## Table of mean nearest-neighbour distance, lattice parameter c and density: crystals with the wurtzite structure

The table below lists the mean nearest-neighbour distance, lattice parameter c and density of 8 crystals with the wurtzite structure, calculated at the r2SCAN+D4 level with the unnamed plane-wave code. Mean atomic masses are taken from the formulae rather than from the calculations.

| crystal | mean nearest-neighbour distance (Å) | mean atomic mass (u) | c (Å) | density (g/cm³) |
|---|---|---|---|---|
| CdTe | 2.8272 | 120 | 7.56 | 5.7 |
| GaSb | 2.6401 | 96 | 7.10 | 5.6 |
| CdS | 2.5346 | 72 | 6.74 | 4.8 |
| AlP | 2.3629 | 29 | 6.33 | 2.4 |
| GaP | 2.3488 | 50 | 6.31 | 4.2 |
| ZnS | 2.3248 | 49 | 6.22 | 4.2 |
| InN | 2.1555 | 64 | 5.70 | 6.9 |
| BP | 1.9523 | 21 | 5.28 | 3.0 |

Of the crystals listed, CdTe has the largest lattice parameter c (7.56 Å) and BP the smallest (5.28 Å). The ranking by mean nearest-neighbour distance follows the ranking by lattice parameter c exactly. The lattice parameter c shows no consistent trend down the group: BP 5.28 Å, AlP 6.33 Å, GaP 6.31 Å. For the 3 entries that contain phosphorus, the mean lattice parameter c is 5.97 Å. The remaining entries have a mean of 6.66 Å.